Crystals that contain rubidium: band gaps

The following table contains calculated band gaps for 16 crystals that contain rubidium. The calculations used r2SCAN as implemented in VASP 6.6.1. The mean atomic mass is determined by the formula and requires no calculation.

```
crystal	structure	mean atomic mass (u)	band gap (eV)
RbIn2Au4	I4/mcm	157.6	0.00
RbC8	Fddd	20.2	0.00
RbKBa3Sr3	Pm	99.9	0.00
RbO	rock salt	50.7	0.00
CsRbAg2F6	P4/mmm	54.8	0.00
Rb3K3Bi2	P-6m2	99.0	0.26
Rb2SnI6	Fm-3m	116.8	0.36
Rb2SiI5Br	I4mm	101.5	0.52
Rb4B4Se5S7	P1	50.2	2.26
Rb2HgF4	I4/mmm	63.9	2.35
Rb2SeCl6	Fm-3m	51.4	2.67
CsRbGe2Br6	Pm	84.3	3.55
Rb2KCrF6	Fm-3m	37.6	3.62
Rb2IBrO6	R3m	47.4	3.78
Rb3BiCl6	Fm-3m	67.8	4.45
CsRbSr2Cl6	Amm2	60.6	6.00
```

Among the crystals listed, the mean atomic mass gives no clear indication of the band gap. The mean atomic mass of RbO (50.7 u) is close to that of Rb2SeCl6 (51.4 u). Their band gap, however, differs clearly, at 0.00 eV and 2.67 eV. For the 3 crystals that contain chlorine, the band gap averages 4.37 eV. The remaining crystals average 1.28 eV.